**Table of mean nearest-neighbour distance and surface energy for films with (100) faces**

The table below gives the mean nearest-neighbour distance and surface energy of 18 films with (100) faces, calculated with MACE-MPA-0 in MACE 0.3.16.

<table>
<tr><th>crystal</th><th>crystal structure</th><th>film</th><th>mean nearest-neighbour distance (Å)</th><th>surface energy (J/m²)</th></tr>
<tr><td>TiW4(100)</td><td>C2/m</td><td>19.2 Å</td><td>2.713</td><td>3.67</td></tr>
<tr><td>AlGa4Sb5(100)</td><td>Imm2</td><td>8.8 Å</td><td>2.659</td><td>0.44</td></tr>
<tr><td>MgZnTe2(100)</td><td>Pmn2_1</td><td>4.5 Å</td><td>2.647</td><td>0.20</td></tr>
<tr><td>WMo(100)</td><td>C2/m</td><td>4.4 Å</td><td>2.635</td><td>2.81</td></tr>
<tr><td>Cd3TeSeS(100)</td><td>Imm2</td><td>4.4 Å</td><td>2.588</td><td>0.19</td></tr>
<tr><td>GdCuAs2(100)</td><td>P4/nmm</td><td>7.9 Å</td><td>2.583</td><td>0.92</td></tr>
<tr><td>GaIn2As3(100)</td><td>Imm2</td><td>8.4 Å</td><td>2.544</td><td>0.46</td></tr>
<tr><td>GaIn2As2P(100)</td><td>Imm2</td><td>4.2 Å</td><td>2.447</td><td>0.43</td></tr>
<tr><td>MoP2(100)</td><td>C2/m</td><td>14.9 Å</td><td>2.421</td><td>1.50</td></tr>
<tr><td>Ga3Co(100)</td><td>P4_2/mnm</td><td>15.7 Å</td><td>2.384</td><td>1.39</td></tr>
<tr><td>CoRuSi2(100)</td><td>P2_1</td><td>4.6 Å</td><td>2.338</td><td>2.26</td></tr>
<tr><td>CoNi2Si6(100)</td><td>Immm</td><td>3.8 Å</td><td>2.312</td><td>1.40</td></tr>
<tr><td>Si5Ge4C(100)</td><td>Imm2</td><td>5.6 Å</td><td>2.200</td><td>0.81</td></tr>
<tr><td>GaBP2(100)</td><td>P-4m2</td><td>8.8 Å</td><td>2.098</td><td>0.73</td></tr>
<tr><td>MgZnO2(100)</td><td>Ama2</td><td>4.9 Å</td><td>1.944</td><td>1.32</td></tr>
<tr><td>Ta2ZnO6(100)</td><td>P4_2/mnm</td><td>7.1 Å</td><td>1.925</td><td>0.84</td></tr>
<tr><td>HfCdAs2O8(100)</td><td>I-4m2</td><td>6.9 Å</td><td>1.807</td><td>0.33</td></tr>
<tr><td>MnCrB8(100)</td><td>C2/m</td><td>8.1 Å</td><td>1.756</td><td>3.55</td></tr>
</table>

In the table, TiW4(100) has the largest mean nearest-neighbour distance and MnCrB8(100) the smallest mean nearest-neighbour distance, with values of 2.713 Å and 1.756 Å respectively. I see no clear relation between the mean nearest-neighbour distance and the surface energy in this table. For MgZnTe2(100) and WMo(100), the mean nearest-neighbour distance hardly differs (2.647 Å against 2.635 Å), while the surface energy differs clearly (0.20 J/m² against 2.81 J/m²).